What this table holds is the density of states near the Fermi level and defect formation energy of 9 point defects in crystals that contain tellurium. None of it is measured: every value comes from PBE calculations run in GPAW.

```
crystal	crystal structure	defect	DOS within 0.4 eV of the Fermi level (states/eV per atom)	defect formation energy (eV)
Ba2CuTeO2	P4/mmm	Ba vacancy, cell of 23 atoms	0.5	5.398
CuBiTeO	P4/nmm	Te-on-Bi antisite, cell of 32 atoms	0.2	2.047
PdPtTe2Se2	Pm	Pt vacancy, cell of 23 atoms	0.5	1.846
Pt3Te4	R-3m	Pt vacancy (next to 6 Te), cell of 27 atoms	0.5	1.819
PtTeSe	–	Se-on-Pt antisite (site 3 of 3), sheet, cell of 36 atoms	0.3	1.569
BiSb3Te6	Cm	Te vacancy (site 2 of 6), cell of 29 atoms	0.2	1.207
AlInTe2	R-3m	In interstitial, cell of 29 atoms	0.3	1.042
GeSb2Te3Se	R3m	Te-on-Sb antisite (site 2 of 2), cell of 28 atoms	0.4	0.086
IrTe2	Pa-3	Ir vacancy, cell of 23 atoms	0.5	-0.745
```

The Ba vacancy in Ba2CuTeO2 comes out with the highest defect formation energy in the table, 5.398 eV, while the Ir vacancy in IrTe2 has the lowest, -0.745 eV. Sorting by density of states near the Fermi level leaves the defect formation energies scattered, so for this set there is no clear link between them.

The energies are for atoms exchanged with the pure elements, and the defects are neutral.